Films that contain magnesium: calculated ionisation energy, electron affinity, surface energy and minimum direct gap

In this example we computed the ionisation energy, electron affinity, surface energy and minimum direct gap of 14 films that contain magnesium. Every calculation used PBE and was run in VASP.

```
crystal            crystal structure    film  ionisation energy (eV)  electron affinity (eV)  surface energy (J/m²)  minimum direct gap (eV)
MgZn4Te5(11-20)                  R3m   4.4 Å                   5.508                    3.09                   0.19                     2.42
Mg2ZnHgTe4(11-20)                R3m   6.9 Å                   5.351                    3.77                   0.24                     1.58
MgZnTe2(100)                  Pmn2_1   6.7 Å                   5.583                    3.26                   0.25                     2.36
MgZn2SeS2(100)                 I-4m2   4.0 Å                   5.930                    3.27                   0.33                     2.66
MgZn3SeS3(11-20)                 R3m   7.9 Å                   6.030                    3.57                   0.37                     2.46
Mg2Sn(111)              antifluorite   3.9 Å                   3.698                    3.40                   0.50                     0.68
MgZn3Cd2O6(100)                   C2  10.1 Å                   5.715                    4.69                   0.79                     1.02
MgTaNbO6(100)                 P4_2nm   9.5 Å                   7.931                    5.05                   0.87                     2.88
MgSiO3(100)                     C2/m  15.6 Å                   6.540                    3.40                   0.92                     3.17
MgScGaO4(11-20)                  R3m   6.7 Å                   5.861                    2.77                   1.08                     3.09
MgAlInO4(11-20)                  R3m   5.0 Å                   5.598                    3.97                   1.19                     1.63
MgAl2N2(11-20)                  R-3m   9.1 Å                   4.005                    3.18                   1.78                     1.04
MgZrN2(10-10)                   R-3m   3.7 Å                   3.757                    3.29                   2.00                     0.66
Mg5ZnO6(100)                    C2/m  13.6 Å                   4.416                    2.77                   2.09                     1.64
```

The ionisation energy and the minimum direct gap tended to move together. Crystals whose ionisation energy was higher mostly had a minimum direct gap that was larger. Not all crystals followed this. Compared with Mg5ZnO6(100), MgZn3Cd2O6(100) had a higher ionisation energy, 5.715 eV against 4.416 eV, and still a smaller minimum direct gap, 1.02 eV against 1.64 eV. Among the crystals, 6 contain oxygen. Their mean ionisation energy was 6.010 eV, while the others had a mean ionisation energy of 4.983 eV. The highest ionisation energy in the table belonged to MgTaNbO6(100), with 7.931 eV, and the lowest to Mg2Sn(111), with 3.698 eV.